# Films with (100) faces that contain oxygen: electron affinity, ionisation energy, surface energy and band gap

None of the values below were measured. The electron affinity, ionisation energy, surface energy and band gap of these 13 films with (100) faces that contain oxygen were calculated with LDA in Quantum ESPRESSO 7.5.

| crystal | crystal structure | film | electron affinity (eV) | ionisation energy (eV) | surface energy (J/m²) | band gap (eV) |
|---|---|---|---|---|---|---|
| ZrHfO4(100) | Pmmn | 5.3 Å | 2.38 | 4.9 | 2.0 | 2.47 |
| Sr2HfTiO6(100) | I4/m | 5.5 Å | 2.05 | 5.7 | 1.3 | 3.64 |
| ZrO2(100) | P4_2/nmc | 7.1 Å | 2.70 | 6.0 | 1.4 | 3.35 |
| SrTiO3(100) | I4/mcm | 10.9 Å | 4.06 | 6.6 | 1.3 | 2.58 |
| Mg2ZnO3(100) | P2_1/m | 5.1 Å | 5.71 | 6.7 | 2.6 | 1.02 |
| InHO2(100) | Pmn2_1 | 9.8 Å | 4.98 | 6.8 | 1.4 | 1.82 |
| ZrTiO4(100) | I-4m2 | 5.8 Å | 4.32 | 6.9 | 1.0 | 2.59 |
| Al2O3(100) | C2/m | 5.7 Å | 2.89 | 7.3 | 0.9 | 4.40 |
| Ga2O3(100) | C2/m | 5.9 Å | 4.97 | 7.3 | 0.7 | 2.36 |
| TiO2(100) | C2/m | 11.6 Å | 5.02 | 7.8 | 1.0 | 2.80 |
| HfSnO4(100) | Cmmm | 6.7 Å | 6.19 | 8.0 | 1.1 | 1.78 |
| TaAlO4(100) | I-4m2 | 3.8 Å | 3.81 | 8.0 | 1.0 | 4.20 |
| SiO2(100) | P4_12_12 | 7.4 Å | 2.52 | 8.1 | 0.6 | 5.62 |

Mg2ZnO3(100) tops the list for surface energy with 2.6 J/m², while SiO2(100) comes last with 0.6 J/m². Where the surface energy is higher, the ionisation energy is mostly lower. Mg2ZnO3(100) and Sr2HfTiO6(100) go against this tendency. Mg2ZnO3(100) has the higher surface energy (2.6 J/m² against 1.3 J/m²), yet its ionisation energy is higher than that of Sr2HfTiO6(100): 6.7 eV compared with 5.7 eV.